# Computed maximum zone-centre phonon frequency without LO shift, longitudinal speed of sound, mean nearest-neighbour distance and density across a set of crystals of space group Cmmm

For each of 10 crystals of space group Cmmm, the following table gives the maximum zone-centre phonon frequency without LO shift, longitudinal speed of sound, mean nearest-neighbour distance and density as calculated with PBE in the unnamed plane-wave code.

| crystal | max. phonon at Γ, no LO shift (cm⁻¹) | longitudinal speed of sound (km/s) | mean nearest-neighbour distance (Å) | density (g/cm³) |
|---|---|---|---|---|
| TiNb | 171.79 | 5.3 | 2.8358 | 6.6 |
| YAl3N4 | 724.21 | 9.2 | 2.0943 | 4.6 |
| Mo2P3F3 | 510.37 | 6.6 | 2.1475 | 3.4 |
| HfNbO4 | 734.65 | 6.7 | 2.0676 | 7.4 |
| Li7Pb2 | 356.47 | 3.3 | 2.8005 | 4.6 |
| BaSrPb2O6 | 552.55 | 4.7 | 2.2969 | 7.7 |
| NaLaZr2O6 | 749.27 | 7.0 | 2.1924 | 5.3 |
| NaLaHf2O6 | 771.23 | 6.1 | 2.1831 | 7.5 |
| ZrGeO4 | 756.55 | 7.8 | 1.9635 | 5.5 |
| NbW | 224.88 | 5.0 | 2.7974 | 13.6 |

Of all entries, Li7Pb2 has the lowest longitudinal speed of sound at 3.3 km/s, whereas YAl3N4 reaches 9.2 km/s, the highest longitudinal speed of sound listed. There is a general tendency for the mean nearest-neighbour distance to be smaller where the longitudinal speed of sound is higher. An exception is TiNb: its longitudinal speed of sound (5.3 km/s) is higher than that of BaSrPb2O6 (4.7 km/s), yet its mean nearest-neighbour distance, 2.8358 Å, is larger than that of BaSrPb2O6 (2.2969 Å).